## Calculated change in volume per atom and distance to the site's neighbours of point defects in crystals that contain antimony

For 9 point defects in crystals that contain antimony, we collect here the change in volume per atom and distance to the site's neighbours as obtained from PBEsol calculations carried out in VASP.

| crystal | crystal structure | defect | change in volume (%) | mean distance to neighbours (Å) |
|---|---|---|---|---|
| In2SbAs | P-4m2 | 6.25% Zn | -1.73 | 2.5510 |
| AlGa4Sb5 | R3m | Ge-doped, cell of 30 atoms | -1.57 | 2.4572 |
| GaInSbAs | Pm | 12.5% S | -1.12 | 2.5488 |
| Lu4Sb3P | Pm-3m | Zr-doped, cell of 32 atoms | -0.96 | 2.9000 |
| Al3Ga3Sb2P4 | Pmm2 | 8.33% Ge | 0.13 | 2.5348 |
| SrMnSbF | P4/nmm | Al-doped, cell of 32 atoms | 0.23 | 2.8555 |
| NaCdSb | Pnma | 12.5% Te | 0.41 | 3.2127 |
| Al7GaSb4As4 | Cm | 14.3% Cd | 1.37 | 2.6995 |
| NaBeSb | P6_3/mmc | Ga-doped, −1.6% biaxial strain in the (0001) plane, cell of 24 atoms | 1.41 | 2.5109 |

The largest change in volume per atom in the table belongs to Ga-doped NaBeSb (1.41 %), and the smallest to In2SbAs with 6.25% Zn (-1.73 %). Knowing the change in volume per atom of a crystal in this set says little about its distance to the site's neighbours.